## Calculated mean nearest-neighbour distance and surface energy of films that contain silicon

Calculations with SevenNet-l3i5, performed in SevenNet 0.13.0, provide the mean nearest-neighbour distance and surface energy of the 17 films that contain silicon gathered in the following table.

```
crystal          crystal structure    film  mean nearest-neighbour distance (Å)  surface energy (J/m²)
LaFeSi(100)                 P4/nmm   4.0 Å                               2.3582                   1.11
Pt2SiGe(010)                Pmn2_1  11.6 Å                               2.4590                   0.92
Ni2PtSi6(11-20)              P-3m1   3.9 Å                               2.3219                   1.16
Si2GeC(11-20)                  R3m   6.8 Å                               2.0123                   0.76
NiSi2(111)                fluorite  12.4 Å                               2.3294                   0.96
TiSiGe(001)                   C2/c   6.5 Å                               2.6050                   1.47
TiSi(010)                     Cmmm   6.2 Å                               2.6362                   1.18
TaSi2(0001)                 P6_422   8.7 Å                               2.5972                   1.69
TiPtSi2(100)                Pmn2_1   5.3 Å                               2.4832                   1.53
WSi2(001)                   I4/mmm  15.6 Å                               2.6315                   1.82
CoPtSi4(11-20)                R-3m   5.8 Å                               2.3155                   1.31
Co2NiSi6(100)               I4/mmm   7.6 Å                               2.3106                   1.49
TiNiSi2(100)                Pmn2_1   9.5 Å                               2.4142                   1.28
Si3N4(0001)                 P6_3/m   5.9 Å                               1.6616                   2.62
TaWSi4(010)                   Cmmm   4.0 Å                               2.6031                   1.17
TiNiSi(110)           half-Heusler   3.9 Å                               2.3307                   1.87
WMo3Si8(010)                  Immm  11.7 Å                               2.6282                   1.69
```

Among these crystals, TiSi(010) has the largest mean nearest-neighbour distance, at 2.6362 Å, while Si3N4(0001) has the smallest, at 1.6616 Å. Within this table, the mean nearest-neighbour distance and the surface energy show no clear relation to each other.